For 14 crystals of space group Immm that contain silicon, the table gives the density and mean nearest-neighbour distance as calculated with PBEsol in VASP. The mean atomic mass follows from the formula and is not a calculated result.

| crystal | mean atomic mass (u) | density (g/cm³) | mean nearest-neighbour distance (Å) |
|---|---|---|---|
| Co2NiPd2Si10 | 44.7 | 5.38 | 2.32 |
| SiGe3O8 | 31.2 | 5.74 | 1.83 |
| BaGdSi4 | 67.8 | 5.18 | 2.65 |
| Ti2SiGeO8 | 27.0 | 4.72 | 1.85 |
| Mg6SiSn2 | 45.7 | 3.16 | 2.80 |
| CoPd2Si6 | 48.9 | 5.59 | 2.34 |
| TiW3Si8 | 68.7 | 8.47 | 2.60 |
| Lu2AlSi2 | 86.6 | 7.75 | 2.62 |
| Ba3Al2Si2 | 74.6 | 4.10 | 2.93 |
| ZrCo2Si6 | 42.0 | 4.96 | 2.37 |
| WMoSi2O8 | 38.7 | 6.86 | 1.81 |
| TiSi2 | 34.7 | 4.17 | 2.62 |
| WSi3O8 | 33.0 | 6.25 | 1.80 |
| TiVSi2 | 38.7 | 4.80 | 2.52 |

Ba3Al2Si2 has the largest mean nearest-neighbour distance in the table (2.93 Å), and WSi3O8 has the smallest mean nearest-neighbour distance (1.80 Å). The crystals with a larger mean nearest-neighbour distance mostly also have a higher mean atomic mass. One exception is TiSi2, whose mean nearest-neighbour distance (2.62 Å) is larger than that of CoPd2Si6 (2.34 Å) while its mean atomic mass (34.7 u) is lower than that of CoPd2Si6 (48.9 u). With almost equal mean nearest-neighbour distance (2.65 Å vs. 2.62 Å), BaGdSi4 and TiSi2 still differ clearly in mean atomic mass (67.8 u vs. 34.7 u).